**Table of transverse speed of sound, bulk modulus and maximum zone-centre phonon frequency without LO shift for crystals that contain indium**

We calculate the transverse speed of sound, bulk modulus and maximum zone-centre phonon frequency without LO shift of 13 crystals that contain indium with PET-MAD-S 1.6, using UPET, and collect the results in the table below.

```
crystal	structure	transverse speed of sound (km/s)	bulk modulus (GPa)	max. phonon at Γ, no LO shift (cm⁻¹)
InCuSe2	P3m1	1.8	55.16	235
InAlSb2	P-4m2	2.1	46.31	307
YSc2InN4	P4mm	4.6	168.87	608
VInSi2O8	I-4m2	4.2	218.08	1074
AlIn3SbAs3	P3m1	2.2	54.93	324
In4SbP2N	Cm	2.3	68.05	494
In2AsP	Pca2_1	2.4	59.14	313
Ga2InB3As2P4	P1	3.8	95.60	691
Y3Al2InN6	Cm	3.4	121.11	812
Li2In2SeS3	C2	2.2	38.90	370
In3As2P	Cmc2_1	2.3	59.15	311
YInN2	P4/nmm	3.9	154.48	605
InAlN2	P3m1	3.9	170.49	783
```

In general, a higher transverse speed of sound goes with a higher bulk modulus in this table. The tendency breaks for Li2In2SeS3 and InCuSe2. With 2.2 km/s against 1.8 km/s, the transverse speed of sound of Li2In2SeS3 is higher, yet its bulk modulus (38.90 GPa) is lower than that of InCuSe2 (55.16 GPa).

Of all entries, YSc2InN4 shows the highest transverse speed of sound (4.6 km/s) and InCuSe2 the lowest (1.8 km/s). Split the table into the 3 crystals that contain yttrium and the rest. The mean transverse speed of sound is 4.0 km/s in the first group and 2.7 km/s in the second.